The table lists the mean nearest-neighbour distance and density of 9 crystals that contain lithium, which we calculate with MACE-MPA-0 in MACE. We derive the mean atomic mass from the formula, not from the calculations.

| crystal | mean nearest-neighbour distance (Å) | mean atomic mass (u) | density (g/cm³) |
|---|---|---|---|
| NaLiLa2Ti4O12 (I4/mmm) | 2.10 | 35 | 4.82 |
| LiCrF4 (I4_1/amd) | 1.88 | 22 | 3.23 |
| Sr6Li2SbAsO12 (R-3) | 2.12 | 42 | 4.98 |
| LiCu (P4/mmm) | 2.61 | 35 | 4.49 |
| NaLiO2 (P4/mmm) | 2.24 | 15 | 2.28 |
| Li4Ti2SiGeO10 (P-4m2) | 1.79 | 21 | 3.25 |
| LiMgPt4 (P-6) | 2.75 | 135 | 14.78 |
| Li8GeO6 (P6_3cm) | 1.91 | 15 | 2.55 |
| LiCuAg6O4 (I222) | 2.10 | 65 | 7.34 |

A higher mean atomic mass tends to go with a higher density in this set. An exception is LiCrF4, whose mean atomic mass of 22 u is higher than that of Li4Ti2SiGeO10 (21 u), while its density, 3.23 g/cm³, is lower than that of Li4Ti2SiGeO10, 3.25 g/cm³.

For every crystal, density is the ratio of mean atomic mass to volume per atom. A factor of 1.6605 converts u per Å³ into g/cm³. The mean density reaches 4.20 g/cm³ among the 6 crystals that contain oxygen and 7.50 g/cm³ among the rest.